# Minimum direct gaps of crystals that contain lanthanum

We calculated minimum direct gaps for 14 crystals that contain lanthanum with HSE06, using VASP. The table gives the results. The crystal structures were relaxed beforehand with PBEsol. Mean atomic masses are taken from the formulas, not from the calculations.

```
crystal           structure  minimum direct gap (eV)  mean atomic mass (u)
LaAuO2                 R-3m                     3.92                  92.0
KLaHf2O6               Amm2                     5.38                  63.1
LaCl3                P6_3/m                     5.84                  61.3
La5ScO9                  R3                     5.45                  58.9
LaCO                   C2/m                     4.38                  55.6
KLaO2                  R-3m                     5.27                  52.5
LaGaO3     cubic perovskite                     5.03                  51.3
LaLuAl2O6             P-3m1                     5.42                  46.4
LaScO3                 C2/c                     5.74                  46.4
LaScO3                 R-3c                     5.84                  46.4
LaScO3             P6_3/mmc                     5.05                  46.4
LaSc2InO6                R3                     4.80                  44.0
LaPO4              I4_1/amd                     7.46                  39.0
NaLaTi2O6             Fm-3m                     3.30                  35.4
```

The minimum direct gap varies without clear regard to the mean atomic mass. The minimum direct gap ranges from 3.30 eV for NaLaTi2O6 to 7.46 eV for LaPO4.